Computed volume per atom and refractive index for a set of crystals that contain caesium

For 14 crystals that contain caesium, the volume per atom and refractive index were calculated with PBE using Quantum ESPRESSO 7.5, and the results are collected in the table below. As PBE generally overestimates volumes slightly, the densities it gives are usually a little low.

| crystal | structure | volume per atom (Å³) | long-wavelength refractive index |
|---|---|---|---|
| Cs2Na2TeS | P2_1/m | 36.189 | 2.0 |
| CsTlI2 | P-3m1 | 52.327 | 1.9 |
| Cs2PtBr6 | Fm-3m | 37.283 | 1.9 |
| CsLiI2 | P-3m1 | 41.094 | 1.8 |
| Cs2PbCl6 | Fm-3m | 35.372 | 1.7 |
| CsCaBr3 | P6_3/mmc | 39.896 | 1.7 |
| Cs3BrCl2 | P-3m1 | 38.867 | 1.7 |
| CsKI2 | P-3m1 | 53.042 | 1.7 |
| CsCl | CsCl type | 37.035 | 1.7 |
| Cs2NaLaCl6 | Fm-3m | 34.874 | 1.6 |
| CsSrCl3 | Cmcm | 35.639 | 1.6 |
| CsBiF6 | R-3 | 21.114 | 1.5 |
| CsClO4 | F-43m | 22.183 | 1.4 |
| CsRbGeF6 | F-43m | 20.304 | 1.4 |

As a rule, though not in every case, the volume per atom is larger where the refractive index is higher. For Cs2Na2TeS and CsKI2 the pattern is reversed: Cs2Na2TeS has the higher refractive index (2.0 vs 1.7) but the smaller volume per atom (36.189 Å³ vs 53.042 Å³). In terms of volume per atom, the extremes are CsKI2 (53.042 Å³) and CsRbGeF6 (20.304 Å³).